### Table of crystals of three elements with mean nearest-neighbour distance, formation energy and density

For 14 crystals of three elements I ran PBE calculations in VASP. The table gives the resulting mean nearest-neighbour distance, formation energy and density.

```
crystal,structure,mean nearest-neighbour distance (Å),formation energy (eV/atom),density (g/cm³)
Si9GeSn6,R3m,2.4757,0.150,4.128
Zr2Si3Ge5,R3m,2.4872,0.165,4.276
ScGaO3,Cm,1.9653,-2.607,4.635
Ga2SbP,Ima2,2.4723,-0.213,4.808
CuInS2,R3m,2.3897,-0.406,4.983
Cd3Te2Se,Cm,2.7612,-0.501,5.461
NbSbTe8,P422,2.9453,-0.084,5.885
BeHg2Te3,Imm2,2.6011,-0.189,6.988
ZnPb3Se4,R-3m,2.9688,-0.491,7.667
WSiO4,P-42_1m,1.8171,-2.071,7.977
Fe3Co2Rh,Pmma,2.4853,-0.036,8.794
CoCu4Ag,Cm,2.5675,0.195,9.060
NiRuGe2,P2_1,2.4475,-0.265,9.162
Ta2WGe6,C222,2.6613,-0.090,11.241
```

Ta2WGe6 has the highest density in the table, 11.241 g/cm³. Si9GeSn6 has the lowest, 4.128 g/cm³. The mean nearest-neighbour distance does not track the density here, as far as I can see.